### Work function, density of states near the Fermi level and maximum atomic spin moment in a set of films with (0001) faces that contain cobalt

We calculated the work function, density of states near the Fermi level and maximum atomic spin moment of 9 films with (0001) faces that contain cobalt with PBEsol in GPAW, and the table collects the results.

```
crystal       crystal structure                     film  work function (eV)  DOS within 0.2 eV of the Fermi level (states/eV per atom)  max. spin moment of an atom (μB)
FeCo2(0001)               P-3m1                   12.1 Å               5.217                                                      1.310                             2.333
CoNi3(0001)            P6_3/mmc                    8.0 Å               5.217                                                      1.387                             1.833
Co(0001)                    hcp                    5.9 Å               5.177                                                      1.150                             1.774
FeCo(0001)                    –   8 Å, Fe at the surface               5.154                                                      1.236                             2.327
Co3Pd2(0001)                  –  10 Å, Pd at the surface               5.136                                                      1.065                             1.784
Co3Mo(0001)            P6_3/mmc                    4.0 Å               5.083                                                      1.278                             0.822
Co3Si(0001)            P6_3/mmc                    7.9 Å               5.026                                                      1.353                             1.298
GaCo3(0001)            P6_3/mmc                    4.0 Å               4.877                                                      1.231                             1.591
CoRu(0001)                    –   9 Å, Co at the surface               4.743                                                      1.333                             1.593
```

Crystals with a larger work function mostly have a larger maximum atomic spin moment as well. For Co3Mo(0001) and CoRu(0001), the work function is 5.083 eV and 4.743 eV, and the maximum atomic spin moment is 0.822 μB and 1.593 μB. Here the crystal with the larger work function has the smaller maximum atomic spin moment, against the tendency. The maximum atomic spin moment ranges from 0.822 μB for Co3Mo(0001) to 2.333 μB for FeCo2(0001).